Point defects in crystals that contain oxygen: maximum atomic spin moment and gap between filled and empty levels

The table lists the maximum atomic spin moment and gap between filled and empty levels of 12 point defects in crystals that contain oxygen. All values were calculated with PBEsol in CP2K 2026.2. Before these calculations, the structures were relaxed with HSE06.

```
crystal  crystal structure                      defect  max. spin moment of an atom (μB)  gap between filled and empty levels (eV)
HfSiO4            I4_1/amd  Ir-doped, cell of 48 atoms                             0.685                                     0.478
Al2O3                 R-3c  Ag-doped, cell of 70 atoms                             0.698                                     1.021
MnNiHO3             Cmc2_1  Au-doped, cell of 24 atoms                             3.788                                     0.789
Li2O          antifluorite  Hg-doped, cell of 48 atoms                             0.373                                     0.357
Y2O3                  C2/m  Sn-doped, cell of 30 atoms                             0.581                                     0.243
SrAl4O7               C2/c   P-doped, cell of 24 atoms                             0.747                                     0.463
Sr2TiO4             I4/mmm   P-doped, cell of 35 atoms                             0.484                                     0.576
LiC2O2                C2/m   P-doped, cell of 50 atoms                             0.501                                     0.707
HfNb3O6                R-3  As-doped, cell of 40 atoms                             0.327                                     0.000
BaWO4               I4_1/a   P-doped, cell of 24 atoms                             0.755                                     0.271
Sr3V2O8               R-3m   P-doped, cell of 52 atoms                             0.831                                     0.561
In2O3                 R-3c                      25% Au                             0.783                                     0.000
```

Ir-doped HfSiO4 and Ag-doped Al2O3 are close in maximum atomic spin moment (0.685 μB, 0.698 μB) but not in gap between filled and empty levels (0.478 eV, 1.021 eV). The maximum atomic spin moment and the gap between filled and empty levels show no clear relation in this table.